The table lists the outward shift of the neighbours, defect formation energy and maximum shift of a host atom of 8 oxygen vacancies. All values were calculated with r2SCAN in the unnamed plane-wave code.

| crystal | crystal structure | defect | mean outward shift of neighbours (Å) | defect formation energy (eV) | max. shift of a host atom (Å) |
|---|---|---|---|---|---|
| Ba2LaNbO6 | I4/m | O vacancy (4-fold site), cell of 39 atoms | 0.076 | 6.6 | 0.281 |
| ZrHfTi2O8 | Pmm2 | O vacancy (site 5 of 8), cell of 23 atoms | 0.026 | 6.6 | 0.067 |
| LiTiO2 | R-3m | O vacancy, cell of 27 atoms | 0.041 | 6.1 | 0.130 |
| MgSb2O6 | P4_2/mnm | O vacancy (site 1 of 2), cell of 35 atoms | 0.000 | 4.1 | 0.244 |
| SiGeO4 | C2 | O vacancy (site 3 of 5), cell of 35 atoms | −0.313 | 4.1 | 0.715 |
| Si2GeSnO8 | P1 | O vacancy (site 2 of 8), cell of 23 atoms | −0.135 | 3.8 | 0.449 |
| Zn2CdO3 | Cmc2_1 | O vacancy (site 2 of 3), cell of 23 atoms | −0.135 | 3.3 | 0.442 |
| AuO | C2/c | O vacancy, cell of 31 atoms | −0.319 | 1.7 | 0.760 |

On the whole, the defect formation energy and the outward shift of the neighbours rise together, though not in every case. The O vacancy in SiGeO4 and the O vacancy in Si2GeSnO8 are an exception. The O vacancy in SiGeO4 has a higher defect formation energy than the O vacancy in Si2GeSnO8 (4.1 eV and 3.8 eV), but a smaller outward shift of the neighbours (−0.313 Å and −0.135 Å). All defects here are neutral, and their energies assume atoms are exchanged with the pure elements.